Here we compare 6 crystals that contain titanium by their Fermi velocities. The values are not measured but calculated, with TPSS in Quantum ESPRESSO 7.5. Before these calculations, each structure was relaxed with r2SCAN. The mean atomic mass is listed for reference. It was not computed. It is fixed by the formula.

```
crystal	mean Fermi velocity (×10⁵ m/s)	mean atomic mass (u)
TiH2 (fluorite)	2.0	16.63
TiH2 (I4/mmm)	2.5	16.63
TiH (P4_2/mmc)	2.6	24.44
TiMoCN (P3m1)	2.6	42.46
TiWSi2 (Pmm2)	6.0	71.97
TiRu2Mo (P4/mmm)	4.3	86.49
```

For TiWSi2 the Fermi velocity is 6.0 ×10⁵ m/s. No crystal in the table goes above that. For TiH2 (fluorite) it is 2.0 ×10⁵ m/s, and none goes below. A rough rule holds in this set. A higher mean atomic mass tends to come with a higher Fermi velocity. Treat it as a tendency only. The trend does not hold for every pair. Compare TiRu2Mo with TiWSi2. The mean atomic mass of TiRu2Mo is 86.49 u, that of TiWSi2 is 71.97 u. But the Fermi velocity of TiRu2Mo is lower, at 4.3 ×10⁵ m/s against 6.0 ×10⁵ m/s. In this table, 3 crystals contain hydrogen. Their mean Fermi velocity is 2.4 ×10⁵ m/s. The remaining crystals average 4.3 ×10⁵ m/s.